Listed here are 8 point defects in crystals that contain oxygen with their maximum atomic spin moment and gap between filled and empty levels, as calculated with BLYP in SIESTA 5.4.2. Before these calculations I relaxed the crystal structures with a different method, r2SCAN.

```
crystal	crystal structure	defect	max. spin moment of an atom (μB)	gap between filled and empty levels (eV)
La2MgGeO6	R-3	In-doped, cell of 40 atoms	0.06	0.00
Na2NiO2	Immm	Ga-doped, cell of 35 atoms	0.38	0.12
TaNO	P2_1/c	P-doped, cell of 24 atoms	0.47	0.30
MgMoO4	P2/c	12.5% P	0.64	0.00
HfSn3O8	C222	4.17% N	0.90	1.25
La2O3	P-3m1	Si-doped, cell of 30 atoms	0.96	0.00
Li2TaNbO6	R3	Ni-doped, cell of 40 atoms	1.17	0.00
Fe2Se3O9	P6_3/m	Fe-on-Se antisite, cell of 28 atoms	3.89	0.10
```

Between gap between filled and empty levels and maximum atomic spin moment there is no evident link in these data.